## Calculated volume per atom, band gap and density of crystals of space group I-4m2

Here we collect calculated volume per atom, band gap and density for 10 crystals of space group I-4m2. The calculations used AM05 and were run in VASP. Unlike the other columns, the mean atomic mass follows from the chemical formula and needs no calculation.

```
crystal   volume per atom (Å³)  band gap (eV)  density (g/cm³)  mean atomic mass (u)
GeBi2Te4                 32.68          0.000              7.3                143.00
Hg5Se2S3                 27.15          0.000              7.7                125.71
In3SbAs2                 30.57          0.000              5.6                102.68
BaMgIn3                  28.73          0.000              5.8                101.22
Al3SbAs2                 25.04          1.148              3.9                 58.76
Ga3AsN2                  14.53          0.000              5.9                 52.02
Ga2CuPS2                 19.00          0.495              4.3                 49.68
AlGa4P5                  20.23          1.517              3.8                 46.07
TiSnO4                   12.75          2.344              5.0                 38.43
AlGa4N5                  11.17          2.196              5.6                 37.59
```

The mean atomic mass and the band gap tend to move in opposite directions here: a higher mean atomic mass usually comes with a smaller band gap. Compare Al3SbAs2 with Ga3AsN2. Although Al3SbAs2 has the higher mean atomic mass (58.76 u versus 52.02 u), its band gap of 1.148 eV is larger than the 0.000 eV of Ga3AsN2.